## A survey of ionisation energy, band gap and electron affinity in films that contain nitrogen

The following table gathers calculated values of the ionisation energy, band gap and electron affinity for 8 films that contain nitrogen. All of them come from r2SCAN+rVV10 calculations carried out in VASP 6.6.1. These calculations start from structures previously relaxed with PBE.

```json
[
  {"crystal": "AlNO4(100)", "crystal structure": "I-4", "film": "9.2 Å", "ionisation energy (eV)": 7.7, "band gap (eV)": 3.13, "electron affinity (eV)": 4.593},
  {"crystal": "GaAlN2(11-20)", "crystal structure": "P3m1", "film": "9.5 Å", "ionisation energy (eV)": 6.1, "band gap (eV)": 2.61, "electron affinity (eV)": 3.459},
  {"crystal": "Si3N4(0001)", "crystal structure": "P6_3/m", "film": "7.3 Å", "ionisation energy (eV)": 6.0, "band gap (eV)": 2.27, "electron affinity (eV)": 3.754},
  {"crystal": "InN(110)", "crystal structure": "zinc blende", "film": "14.3 Å", "ionisation energy (eV)": 5.4, "band gap (eV)": 0.40, "electron affinity (eV)": 4.991},
  {"crystal": "AlN(10-10)", "crystal structure": "P6_3/mmc", "film": "14.3 Å", "ionisation energy (eV)": 4.8, "band gap (eV)": 2.14, "electron affinity (eV)": 2.668},
  {"crystal": "MgZrN2(11-20)", "crystal structure": "R-3m", "film": "9.7 Å", "ionisation energy (eV)": 4.1, "band gap (eV)": 1.70, "electron affinity (eV)": 2.393},
  {"crystal": "Al5As2N3(100)", "crystal structure": "I-4m2", "film": "7.1 Å", "ionisation energy (eV)": 3.9, "band gap (eV)": 0.22, "electron affinity (eV)": 3.713},
  {"crystal": "Y2Sc2InN5(110)", "crystal structure": "I4/mmm", "film": "9.5 Å", "ionisation energy (eV)": 3.6, "band gap (eV)": 0.72, "electron affinity (eV)": 2.910}
]
```

The ionisation energy is highest for AlNO4(100) (7.7 eV) and lowest for Y2Sc2InN5(110) (3.6 eV). Crystals with a higher ionisation energy mostly show a larger band gap too, even if a few do not follow this pattern. The tendency breaks down for InN(110) and MgZrN2(11-20): InN(110) has the higher ionisation energy of the two (5.4 eV against 4.1 eV), yet its band gap (0.40 eV) is smaller than that of MgZrN2(11-20) (1.70 eV).